Calculated density, volume per atom and minimum optical phonon frequency of crystals of space group P-4m2

The values in this table are calculated density, volume per atom and minimum optical phonon frequency for 17 crystals of space group P-4m2, obtained with r2SCAN as implemented in VASP.

\begin{tabular}{lrrr}
\hline
crystal & density (g/cm³) & volume per atom (Å³) & min. optical phonon at Γ (cm⁻¹) \\
\hline
GeSn2Pb & 6.42 & 33.5 & 27.3 \\
Al2GaIn3Sb6 & 5.16 & 32.1 & 34.4 \\
AlInSbAs & 4.88 & 28.8 & 46.8 \\
SiGeSn2 & 5.03 & 27.9 & 62.0 \\
AlInSbP & 4.48 & 27.3 & 49.7 \\
AlInAs2 & 4.75 & 25.5 & 77.2 \\
TaSiGe2 & 6.34 & 23.2 & 34.0 \\
SiGe7 & 4.97 & 22.4 & 80.4 \\
GeSn2C & 6.10 & 21.9 & 76.0 \\
Si11Sn & 2.80 & 21.2 & 70.6 \\
Al4AsP3 & 2.72 & 21.1 & 103.4 \\
AlInSbN & 5.64 & 20.4 & 35.4 \\
ScGaCdC2 & 5.27 & 15.8 & -103.4 \\
LaNbO4 & 6.51 & 12.6 & -238.7 \\
LaTaO4 & 8.47 & 12.5 & -218.6 \\
LuNbO4 & 8.19 & 11.2 & -188.9 \\
ScNbO4 & 5.27 & 10.6 & -150.6 \\
\hline
\end{tabular}

Across the table, the minimum optical phonon frequency tends to be lower in crystals whose density is higher. GeSn2C departs from this pattern relative to Al2GaIn3Sb6. Its density is higher, 6.10 g/cm³ against 5.16 g/cm³, while its minimum optical phonon frequency is higher, 76.0 cm⁻¹ against 34.4 cm⁻¹. Of the crystals, 4 contain oxygen. Their mean minimum optical phonon frequency is -199.2 cm⁻¹, compared with 45.7 cm⁻¹ for the remainder. The minimum optical phonon frequency follows no steady trend in the series AlInSbN 35.4 cm⁻¹, AlInSbP 49.7 cm⁻¹, AlInSbAs 46.8 cm⁻¹. In this table, a negative phonon frequency stands for an imaginary one and indicates that the structure is unstable as given. Calculations of this kind do not show whether all of these crystals can be made. Some exist only on paper.